Below are calculated values of the density, volume per atom and formation energy for 11 crystals that contain phosphorus, obtained with PBEsol in VASP 6.6.1. The mean atomic mass needs no calculation, as it follows from the formula alone.

\begin{tabular}{lrrrrr}
\hline
crystal & structure & density (g/cm³) & mean atomic mass (u) & volume per atom (Å³) & formation energy (eV/atom) \\
\hline
Al3AsP2 & Imm2 & 2.8 & 36.3 & 21.2 & -0.52 \\
RbBaInP2 & P-4m2 & 3.4 & 79.9 & 39.0 & -0.29 \\
Al3In3AsP5 & P3m1 & 3.9 & 54.6 & 23.2 & -0.34 \\
CaLaPO & R-3m & 4.2 & 56.5 & 22.1 & -2.10 \\
Al3Ga3As2PN3 & P31m & 4.4 & 42.7 & 16.1 & -0.31 \\
La2CuP2Se & P-6m2 & 4.5 & 80.4 & 29.5 & -0.81 \\
Ga5InAs2P4 & P1 & 4.7 & 61.4 & 21.7 & -0.33 \\
VP2 & C2/m & 4.7 & 37.6 & 13.3 & -0.74 \\
Ga2In2Sb3P & Fmm2 & 5.5 & 95.7 & 29.1 & -0.11 \\
TaP4 & C2/c & 6.0 & 61.0 & 16.9 & -0.38 \\
Cu3AsP & Pmm2 & 6.2 & 59.3 & 15.8 & 0.07 \\
\hline
\end{tabular}

RbBaInP2 stands out with the largest volume per atom, 39.0 Å³, whereas the smallest value, 13.3 Å³, is found for VP2. On the whole, crystals with a larger volume per atom also tend to have a higher mean atomic mass, although the trend is not without exceptions. Al3AsP2 and Cu3AsP go against this tendency: with a volume per atom of 21.2 Å³, Al3AsP2 exceeds Cu3AsP (15.8 Å³) in this respect, yet its mean atomic mass, 36.3 u, is lower than that of Cu3AsP, 59.3 u. Al3In3AsP5 and TaP4 also go against the tendency: Al3In3AsP5 has the larger volume per atom (23.2 Å³ against 16.9 Å³), yet its mean atomic mass is lower than that of TaP4 (54.6 u against 61.0 u). For the 4 crystals that contain indium, the mean volume per atom comes to 28.2 Å³, and for the rest it comes to 19.3 Å³.